## Crystals that contain oxygen: band gap, bulk modulus and volume per atom

The table lists the band gap, bulk modulus and volume per atom of 10 crystals that contain oxygen, calculated with TPSS in VASP 6.6.1. We take the mean atomic mass from the chemical formula. No calculation is needed for it.

```
crystal                    band gap (eV)  mean atomic mass (u)  bulk modulus (GPa)  volume per atom (Å³)
Ca6GeSnO2 (Fm-3m)                  0.000                 46.38                58.0                 21.89
Ca3SnO (Pm-3m)                     0.000                 50.99                56.3                 22.60
WO3 (ReO3 type)                    0.511                 57.96               243.2                 14.05
TiSiO4 (Cmmm)                      1.087                 23.32               256.1                  9.26
PbTiO3 (cubic perovskite)          1.640                 60.61               188.9                 12.23
PbZrO3 (cubic perovskite)          2.379                 69.28               165.4                 14.43
HfPbO3 (cubic perovskite)          2.466                 86.74               175.2                 14.06
SiGeO4 (Cmmm)                      2.876                 27.45               264.5                  8.80
MgO (P6_3/mmc)                     3.375                 20.15               129.9                 11.21
MgO (rock salt)                    4.702                 20.15               157.8                  9.46
```

- As a rule, the bulk modulus is lower where the volume per atom is larger.
- The tendency does not hold for WO3 and MgO (rock salt). Although WO3 has a larger volume per atom (14.05 Å³ against 9.46 Å³), its bulk modulus is higher than that of MgO (rock salt) (243.2 GPa against 157.8 GPa).
- The lowest bulk modulus belongs to Ca3SnO (56.3 GPa), the highest bulk modulus to SiGeO4 (264.5 GPa).